# Computed density of states near the Fermi level and defect formation energy of nitrogen vacancies in crystals that contain nitrogen

We run PBEsol calculations in VASP 6.6.1 on 16 nitrogen vacancies in crystals that contain nitrogen and collect their density of states near the Fermi level and defect formation energy in the table below.

| crystal | crystal structure | defect | DOS within 0.4 eV of the Fermi level (states/eV per atom) | defect formation energy (eV) |
|---|---|---|---|---|
| In3SbPN | P3m1 | N vacancy, cell of 23 atoms | 0.286 | -1.213 |
| Ti8N5 | P-4m2 | N vacancy (site 3 of 4), cell of 25 atoms | 0.619 | 0.270 |
| Co3CuN | Pm-3m | N vacancy, cell of 34 atoms | 1.179 | 0.975 |
| ScInCo6N2 | P4/mmm | N vacancy, cell of 39 atoms | 0.799 | 0.985 |
| TaW2MoN4 | P3m1 | N vacancy (next to 3 Mo and 1 W), cell of 31 atoms | 0.636 | 1.414 |
| TiVCN | R3m | N vacancy, cell of 27 atoms | 0.447 | 1.855 |
| Ti4NbN5 | C2/m | N vacancy (next to 1 Nb and 5 Ti), cell of 29 atoms | 0.429 | 2.669 |
| Nb4CN3 | P-3m1 | N vacancy (site 2 of 2), cell of 31 atoms | 0.330 | 2.916 |
| HfTi4N5 | C2/m | N vacancy (next to 1 Hf and 5 Ti), cell of 29 atoms | 0.409 | 3.031 |
| HfTi2CN2 | P3m1 | N vacancy (next to 3 Hf and 3 Ti), +2.4% biaxial strain in the (0001) plane, cell of 23 atoms | 0.336 | 3.064 |
| Zr4HfN5 | I4/m | N vacancy (next to 1 Hf and 5 Zr), cell of 29 atoms | 0.337 | 3.493 |
| ScTiN2 | R-3m | N vacancy, cell of 27 atoms | 0.303 | 3.523 |
| ZrHf3N4 | Pm-3m | N vacancy (next to 6 Hf), cell of 31 atoms | 0.329 | 3.641 |
| Hf4CN3 | R-3m | N vacancy (site 2 of 2), cell of 31 atoms | 0.270 | 3.698 |
| Sc3TiN4 | Pm-3m | N vacancy (next to 6 Sc), cell of 31 atoms | 0.217 | 4.067 |
| Al6PN5 | P3m1 | N vacancy (site 1 of 5), cell of 35 atoms | 0.180 | 5.423 |

The N vacancy in Co3CuN has the highest density of states near the Fermi level in the table, 1.179 states/eV per atom, and the N vacancy in Al6PN5 has the lowest, 0.180 states/eV per atom. If we compare any two crystals, the one with the higher defect formation energy most often has the lower density of states near the Fermi level. Take the N vacancy in Ti4NbN5 and the N vacancy in In3SbPN. The defect formation energy of the N vacancy in Ti4NbN5 is higher, 2.669 eV against -1.213 eV, but its density of states near the Fermi level, 0.429 states/eV per atom, is higher than that of the N vacancy in In3SbPN, 0.286 states/eV per atom.

These are neutral defects, and the energies assume atoms are exchanged with the pure elements.